**Point defects in crystals that contain germanium: maximum shift of a host atom and outward shift of the neighbours**

Tblite 0.8.0 was used with GFN1-xTB to calculate the maximum shift of a host atom and outward shift of the neighbours of the 8 point defects in crystals that contain germanium tabulated below.

\begin{tabular}{lrrrr}
\hline
crystal & crystal structure & defect & max. shift of a host atom (Å) & mean outward shift of neighbours (Å) \\
\hline
Si5Ge3 & Cm & Si vacancy (site 4 of 5), cell of 31 atoms & 0.18 & -0.097 \\
Si3Ge5Sn2 & I-4m2 & Ge vacancy (site 1 of 3), cell of 29 atoms & 0.28 & -0.173 \\
Si3Ge3Sn2 & Pm & Ge-on-Si antisite (next to 1 Ge and 3 Sn), cell of 32 atoms & 0.08 & 0.034 \\
Si2GeSn & P-4m2 & Ge-on-Sn antisite, cell of 32 atoms & 0.16 & -0.155 \\
Ge3Sn & P3m1 & Sn-on-Ge antisite (site 2 of 6), cell of 32 atoms & 0.14 & 0.133 \\
SiGe2Sn & P3m1 & Ge vacancy (next to 3 Ge and 1 Sn), cell of 35 atoms & 0.49 & -0.170 \\
Si7Ge3 & Cm & Ge-on-Si antisite (site 7 of 7), cell of 30 atoms & 0.05 & 0.048 \\
Si3Ge & Amm2 & Ge-on-Si antisite (next to 4 Si), +0.75\% biaxial strain in the (11-20) plane, cell of 32 atoms & 0.07 & 0.055 \\
\hline
\end{tabular}

On the whole, maximum shift of a host atom and outward shift of the neighbours move in opposite directions: where the maximum shift of a host atom is larger, the outward shift of the neighbours tends to be smaller. One counter-example is the Sn-on-Ge antisite in Ge3Sn, whose maximum shift of a host atom of 0.14 Å is larger than the 0.05 Å of the Ge-on-Si antisite in Si7Ge3. Even so, its outward shift of the neighbours is larger, at 0.133 Å compared with 0.048 Å. The largest outward shift of the neighbours in the table belongs to the Sn-on-Ge antisite in Ge3Sn (0.133 Å), and the smallest to the Ge vacancy in Si3Ge5Sn2 (−0.173 Å).